### Calculated effective hole mass and minimum direct gap of crystals that contain oxygen

In the following table I have gathered the effective hole mass and minimum direct gap of 15 crystals that contain oxygen, which were obtained from LDA calculations carried out in CP2K. These calculations start from crystal structures which had been relaxed with PBEsol beforehand.

\begin{tabular}{lrr}
\hline
crystal & hole mass (mₑ) & minimum direct gap (eV) \\
\hline
ZnCoSiO4 (Imma) & 3.66 & 0.45 \\
LaYSc2O6 (Cm) & 1.77 & 3.35 \\
SiGeSnO6 (P1) & 3.48 & 3.00 \\
InCo3O6 (R3) & 3.80 & 0.46 \\
KScTi2O6 (Amm2) & 1.60 & 2.92 \\
CaH12Cl2O6 (P321) & 1.72 & 5.38 \\
ZnSiO3 (Ibam) & 1.61 & 3.62 \\
ZnCdSn2O6 (R3) & 2.45 & 1.19 \\
SnSiO4 (C222\_1) & 3.14 & 2.90 \\
KYTi2O6 (Amm2) & 1.28 & 2.67 \\
MgScGaO4 (R3m) & 1.40 & 3.22 \\
RbYSn2O6 (I-42m) & 1.09 & 1.19 \\
MgAl2O4 (spinel) & 2.43 & 5.12 \\
TiSnPb2O6 (P2\_1/c) & 0.69 & 1.47 \\
Si3SnO8 (R3m) & 1.86 & 3.02 \\
\hline
\end{tabular}

At 3.80 mₑ, the effective hole mass of InCo3O6 is the largest in the table, whereas TiSnPb2O6 has the smallest effective hole mass, with 0.69 mₑ. Comparing the effective hole mass with the minimum direct gap, no clear relation between the two can be seen for these crystals. These calculations cannot tell whether every one of these crystals can be produced, and some of them are known only as hypothetical structures.